We calculate the density and mean nearest-neighbour distance of 12 crystals of space group Imm2 that contain sulfur. We use PET-OMat-S and run the calculations in UPET. The table below shows the results. The column of mean atomic mass needs no calculation. The formula determines it.

| crystal | density (g/cm³) | mean nearest-neighbour distance (Å) | mean atomic mass (u) |
|---|---|---|---|
| ZnCd4Se2S3 | 4.87 | 2.52 | 76.91 |
| GaSbTe2S | 5.90 | 2.87 | 95.75 |
| Cu2GeTeS2 | 5.08 | 2.35 | 65.24 |
| Cd5TeSe3S | 5.25 | 2.68 | 95.86 |
| InSbTeS2 | 4.00 | 2.58 | 85.66 |
| PtReTe2S2 | 7.95 | 2.47 | 116.77 |
| Cd4HgS5 | 5.12 | 2.57 | 81.05 |
| SnBi2Se2S | 7.41 | 2.98 | 121.11 |
| Hg5TeSe3S | 7.45 | 2.71 | 139.95 |
| GeAs2Te3S | 5.47 | 2.59 | 91.05 |
| Zn5TeSe3S | 5.00 | 2.48 | 72.35 |
| ZnCd2Se2S | 5.04 | 2.50 | 80.03 |

- SnBi2Se2S has the largest mean nearest-neighbour distance in the table, at 2.98 Å. Cu2GeTeS2 has the smallest, at 2.35 Å.
- Crystals with a larger mean nearest-neighbour distance mostly have a higher mean atomic mass as well.
- PtReTe2S2 has a mean nearest-neighbour distance of 2.47 Å and a mean atomic mass of 116.77 u. InSbTeS2 has a larger mean nearest-neighbour distance, 2.58 Å. Its mean atomic mass, 85.66 u, is nonetheless lower. This pair goes against the trend.
- PtReTe2S2 and Zn5TeSe3S have nearly the same mean nearest-neighbour distance, 2.47 Å and 2.48 Å. Their mean atomic mass differs clearly: 116.77 u against 72.35 u.
- The series Zn5TeSe3S 2.48 Å, Cd5TeSe3S 2.68 Å, Hg5TeSe3S 2.71 Å changes one element down a group. The mean nearest-neighbour distance grows at every step.

These calculations do not show whether all of these crystals can be made. Some of them exist only on paper.